Here we give the density and volume per atom for 12 crystals that contain copper. These are calculated values, obtained with SevenNet-0 in SevenNet. The mean atomic mass depends only on the formula, so it is not a result of the calculations.

```json
[
  {"crystal": "Al6NiCu4Ru", "structure": "P2/m", "mean atomic mass (u)": 48.0, "density (g/cm³)": 5.775, "volume per atom (Å³)": 13.798},
  {"crystal": "Cu3Ru5", "structure": "Im-3m", "mean atomic mass (u)": 87.0, "density (g/cm³)": 10.843, "volume per atom (Å³)": 13.323},
  {"crystal": "CuGeP2", "structure": "P-4m2", "mean atomic mass (u)": 49.5, "density (g/cm³)": 4.295, "volume per atom (Å³)": 19.151},
  {"crystal": "CaYCuAgO5", "structure": "P4mm", "mean atomic mass (u)": 42.3, "density (g/cm³)": 5.107, "volume per atom (Å³)": 13.743},
  {"crystal": "Ni2CuSn", "structure": "Heusler", "mean atomic mass (u)": 74.9, "density (g/cm³)": 9.376, "volume per atom (Å³)": 13.267},
  {"crystal": "YCu3S3", "structure": "R-3", "mean atomic mass (u)": 53.7, "density (g/cm³)": 5.051, "volume per atom (Å³)": 17.644},
  {"crystal": "YCu", "structure": "CsCl type", "mean atomic mass (u)": 76.2, "density (g/cm³)": 6.017, "volume per atom (Å³)": 21.035},
  {"crystal": "AlCu3", "structure": "Pmmm", "mean atomic mass (u)": 54.4, "density (g/cm³)": 7.241, "volume per atom (Å³)": 12.477},
  {"crystal": "Cr2CuS4", "structure": "C2/m", "mean atomic mass (u)": 42.3, "density (g/cm³)": 4.611, "volume per atom (Å³)": 15.219},
  {"crystal": "FeCu2GeS4", "structure": "I-42m", "mean atomic mass (u)": 48.0, "density (g/cm³)": 4.249, "volume per atom (Å³)": 18.748},
  {"crystal": "CoCuMo2", "structure": "P4/mmm", "mean atomic mass (u)": 78.6, "density (g/cm³)": 9.939, "volume per atom (Å³)": 13.132},
  {"crystal": "LaCuSeO", "structure": "P4/nmm", "mean atomic mass (u)": 74.4, "density (g/cm³)": 6.726, "volume per atom (Å³)": 18.356}
]
```

On the whole, the larger the volume per atom, the lower the density. Compare YCu and Cr2CuS4. The volume per atom of YCu (21.035 Å³) is larger than that of Cr2CuS4 (15.219 Å³), but the density of YCu (6.017 g/cm³) is higher than that of Cr2CuS4 (4.611 g/cm³). For YCu the mean atomic mass is 76.2 u, while for Cr2CuS4 it is 42.3 u. This difference is why YCu is the denser crystal, even though its volume per atom is larger. The tendency fails for Cu3Ru5 and AlCu3 as well. Although Cu3Ru5 is the one with the larger volume per atom, at 13.323 Å³ versus 12.477 Å³, its density of 10.843 g/cm³ is higher than the 7.241 g/cm³ of AlCu3. Cu3Ru5 is denser than AlCu3 even though its atoms take up more room. The reason is the mean atomic mass: 87.0 u for Cu3Ru5 against 54.4 u for AlCu3.